**Defect formation energy and outward shift of the neighbours for a set of point defects in crystals that contain carbon**

Using PBEsol in VASP 6.6.1, we obtained the defect formation energy and outward shift of the neighbours of 10 point defects in crystals that contain carbon. The table shows them.

```
crystal,crystal structure,defect,defect formation energy (eV),mean outward shift of neighbours (Å)
Hf2TiC2N,I4mm,"Hf vacancy (next to 5 C and 1 N), cell of 29 atoms",7.8,0.057
ZrHf7C4N4,Fmm2,"Hf vacancy (site 4 of 5), cell of 31 atoms",5.4,0.106
Si4GeSnC4,R3m,"Ge-on-C antisite (site 3 of 4), cell of 30 atoms",3.5,0.428
ZrHf3C2N2,Pm,"N vacancy (next to 4 Hf and 2 Zr), cell of 31 atoms",3.4,0.061
Nb2C,Pnma,"C vacancy, cell of 23 atoms",3.1,0.028
Si3PbC4,Pmm2,"Pb vacancy, cell of 31 atoms",2.5,-0.210
ZrHfCN,P3m1,"C-on-N antisite, cell of 36 atoms",2.3,0.004
Nb2CN,R-3m,"N vacancy, cell of 27 atoms",1.5,0.028
W2C,P-31m,"C vacancy (site 1 of 2), cell of 26 atoms",0.5,-0.044
TaNbC2,P-6m2,"Nb-on-Ta antisite, cell of 32 atoms",0.0,0.011
```

The outward shift of the neighbours ranges from -0.210 Å for the Pb vacancy in Si3PbC4 to 0.428 Å for the Ge-on-C antisite in Si4GeSnC4. Crystals with a higher defect formation energy tend to have a larger outward shift of the neighbours. Compare the Pb vacancy in Si3PbC4 with the Nb-on-Ta antisite in TaNbC2. The defect formation energy of the Pb vacancy in Si3PbC4 is higher, at 2.5 eV against 0.0 eV. But its outward shift of the neighbours is smaller, at -0.210 Å against 0.011 Å. Likewise, the Hf vacancy in Hf2TiC2N has a higher defect formation energy than the Ge-on-C antisite in Si4GeSnC4 (7.8 eV vs. 3.5 eV) but a smaller outward shift of the neighbours (0.057 Å vs. 0.428 Å).